Values of band gap, density and volume per atom for 10 crystals that contain lead. They were calculated in VASP 6.6.1 with r2SCAN+D3(BJ). Mean atomic mass does not depend on the calculations. The formula fixes it.

| crystal | structure | band gap (eV) | density (g/cm³) | mean atomic mass (u) | volume per atom (Å³) |
|---|---|---|---|---|---|
| PbP | P-3m1 | 0.0 | 8.3 | 119.1 | 23.8 |
| PbSb | P4/mmm | 0.0 | 8.9 | 164.5 | 30.7 |
| SnPb | P4/mmm | 0.0 | 9.0 | 163.0 | 30.2 |
| AlPbTe3 | P-31m | 0.0 | 6.5 | 123.4 | 31.5 |
| Ga2GePbTe2 | C2/m | 0.0 | 6.1 | 112.4 | 30.7 |
| CaPb3 | Cu3Au type | 0.0 | 9.5 | 165.4 | 29.0 |
| SnPbO2 | Pmm2 | 0.3 | 8.0 | 89.5 | 18.7 |
| SnPbP2 | P3m1 | 0.9 | 5.3 | 97.0 | 30.5 |
| Mg2SiPbP4 | I-4 | 1.1 | 3.7 | 51.0 | 23.1 |
| CsPbBrCl2 | P4/mmm | 2.1 | 4.3 | 98.2 | 37.7 |

The density follows the mean atomic mass in most cases. A higher mean atomic mass tends to mean a higher density. An example that breaks the trend is Ga2GePbTe2, whose mean atomic mass of 112.4 u is higher than the 89.5 u of SnPbO2, but whose density of 6.1 g/cm³ is lower than the 8.0 g/cm³ of SnPbO2. Ga2GePbTe2: heavier atoms than SnPbO2, yet less dense. Cause: volume per atom 30.7 Å³ against 18.7 Å³. CaPb3 has the highest density in the table, 9.5 g/cm³. Mg2SiPbP4 has the lowest density, 3.7 g/cm³.